The table lists the electron affinity, ionisation energy and band gap of 10 films with (100) faces that contain arsenic, calculated with PBE in VASP 6.6.1. The geometries were not optimised in these runs but taken from relaxations performed with PBEsol.

```
crystal,crystal structure,film,electron affinity (eV),ionisation energy (eV),band gap (eV)
Al2GaAs3(100),I-4m2,6.0 Å,4.97,5.218,0.25
Al6SbAs2P3(100),C2,12.0 Å,4.40,5.262,0.86
AlGa2Sb2As(100),Imm2,8.5 Å,4.13,4.641,0.51
AlGa2SbAs2(100),Pmn2_1,8.2 Å,4.04,4.904,0.87
In2BAsP2(100),I-4m2,3.8 Å,4.02,4.292,0.27
In3SbAs2(100),I-4m2,8.9 Å,3.97,4.658,0.69
In3As2P(100),Imm2,8.5 Å,3.96,4.986,1.02
Al5As2P3(100),Imm2,3.9 Å,3.73,5.851,2.12
AlGa4As3P2(100),I-4m2,3.9 Å,3.72,5.366,1.64
LiBeAs(100),P4/nmm,11.2 Å,2.93,4.121,1.19
```

The table shows band gap and electron affinity moving in opposite directions: where the band gap is larger, the electron affinity is mostly smaller. The tendency does not hold for Al6SbAs2P3(100) and In2BAsP2(100). Although Al6SbAs2P3(100) has a larger band gap (0.86 eV, against 0.27 eV for In2BAsP2(100)), its electron affinity of 4.40 eV is larger than the 4.02 eV of In2BAsP2(100). The band gap ranges from 0.25 eV for Al2GaAs3(100) to 2.12 eV for Al5As2P3(100).